# Calculated band gap and formation energy for crystals of four elements

The band gap and formation energy given below for 14 crystals of four elements come from calculations with PBEsol in the unnamed plane-wave code. Unlike the other columns, the mean atomic mass comes straight from the chemical formula and was not calculated.

```
crystal            mean atomic mass (u)  band gap (eV)  formation energy (eV/atom)
AlIn2SbN2 (Pm)                    67.73            0.0                     -0.0995
HfTa3Se3O5 (Pmm2)                 86.52            0.0                     -1.9358
ZrTiTaSi6 (P2)                    54.28            0.0                     -0.6234
Ta2NbCN2 (P-6m2)                  82.47            0.0                     -1.0072
AlGaCuSe4 (I-4)                   68.02            0.0                     -0.4985
Ga2InSbAs2 (P3m1)                 87.64            0.0                     -0.1390
TiCd2SiO6 (Fm-3m)                 39.68            0.4                     -2.0857
K2NbSbO6 (Pmm2)                   38.89            0.7                     -2.0930
RbYSeO (Pmm2)                     67.34            0.8                     -1.9699
AlCuC2O6 (R-3)                    21.05            1.4                     -1.6125
HfZnGa2N4 (I-42m)                 54.92            2.2                     -0.7239
Ba2SiGeN4 (I-4)                   53.93            2.4                     -0.8833
CsRbSnCl6 (F-43m)                 61.09            2.5                     -1.5859
KScZr2O6 (Amm2)                   36.25            3.5                     -3.0977
```

Although the mean atomic mass is almost identical for ZrTiTaSi6 (54.28 u) and HfZnGa2N4 (54.92 u), the band gap is 0.0 eV for the former and 2.2 eV for the latter. There is a general tendency for the band gap to be smaller where the mean atomic mass is higher. CsRbSnCl6 and K2NbSbO6 go against this tendency: with a mean atomic mass of 61.09 u, CsRbSnCl6 exceeds K2NbSbO6 (38.89 u) in this respect, yet its band gap, 2.5 eV, is larger than that of K2NbSbO6, 0.7 eV. The 3 crystals that contain tantalum have a mean band gap of 0.0 eV, compared with 1.3 eV for the others.